## Calculated minimum optical phonon frequency, elastic constant C13, elastic constant C12 and shear modulus for crystals of three elements

This page lists the minimum optical phonon frequency, elastic constant C13, elastic constant C12 and shear modulus of 10 crystals of three elements. I calculated all values with PET-OMat-S in UPET.

<table>
<tr><th>crystal</th><th>min. optical phonon at Γ (cm⁻¹)</th><th>C13 (GPa)</th><th>C12 (GPa)</th><th>shear modulus (GPa)</th></tr>
<tr><td>Hf4As4C (I4/mmm)</td><td>21</td><td>56</td><td>76.39</td><td>14</td></tr>
<tr><td>CdNiTe2 (R-3m)</td><td>59</td><td>44</td><td>30.15</td><td>22</td></tr>
<tr><td>Ni2CuIr3 (P3m1)</td><td>46</td><td>153</td><td>175.14</td><td>102</td></tr>
<tr><td>LaAlGa (P-6m2)</td><td>80</td><td>36</td><td>36.43</td><td>48</td></tr>
<tr><td>MoSiC2 (P-4m2)</td><td>213</td><td>175</td><td>141.43</td><td>54</td></tr>
<tr><td>Ni3RuSi2 (P-3m1)</td><td>140</td><td>130</td><td>203.40</td><td>67</td></tr>
<tr><td>Fe2CoPd5 (P4/mmm)</td><td>73</td><td>117</td><td>56.69</td><td>70</td></tr>
<tr><td>Mn2TeSe (P3m1)</td><td>42</td><td>26</td><td>28.01</td><td>12</td></tr>
<tr><td>FeCo3Se8 (R-3)</td><td>107</td><td>69</td><td>61.37</td><td>69</td></tr>
<tr><td>CdHgS2 (P-4m2)</td><td>37</td><td>45</td><td>28.79</td><td>17</td></tr>
</table>

As a rule, the higher the shear modulus, the higher the elastic constant C13, although the trend is not strict. LaAlGa does not fit the trend. Compared with Hf4As4C, its shear modulus is higher (48 GPa against 14 GPa), while its elastic constant C13 is lower (36 GPa against 56 GPa). Shear modulus ranges from 12 GPa for Mn2TeSe up to 102 GPa for Ni2CuIr3.